Computed density and volume per atom of crystals of three elements

Using VASP 6.6.1 with PBE, we calculated the density and volume per atom of 8 crystals of three elements. Here are the numbers. The mean atomic mass is not a calculated result. It follows directly from the formula.

```
crystal              mean atomic mass (u)  density (g/cm³)  volume per atom (Å³)
TiMo2C3 (P-6m2)                        46             7.26                  10.5
Ga2In3As5 (I-4m2)                      86             5.24                  27.2
Zr3SiO8 (Pmm2)                         36             5.27                  11.3
Ni2Ir3Si10 (I4/mmm)                    65             7.33                  14.7
Ga2AsP (P2/m)                          61             4.52                  22.5
HfTaW (Imma)                          181            15.67                  19.2
Al2CoCu2 (Imm2)                        48             6.24                  12.8
Mo2SbS2 (P2_1/m)                       76             6.49                  19.3
```

Broadly speaking, the crystals whose mean atomic mass is higher are also the ones whose volume per atom is larger. The trend does not hold for HfTaW and Ga2AsP. The mean atomic mass is 181 u for HfTaW and 61 u for Ga2AsP, while the volume per atom is 19.2 Å³ for HfTaW, which is smaller than the 22.5 Å³ of Ga2AsP. The volume per atom is largest for Ga2In3As5 (27.2 Å³) and smallest for TiMo2C3 (10.5 Å³). Volumes from PBE tend to come out a little larger than measured ones, which makes the densities a little too low.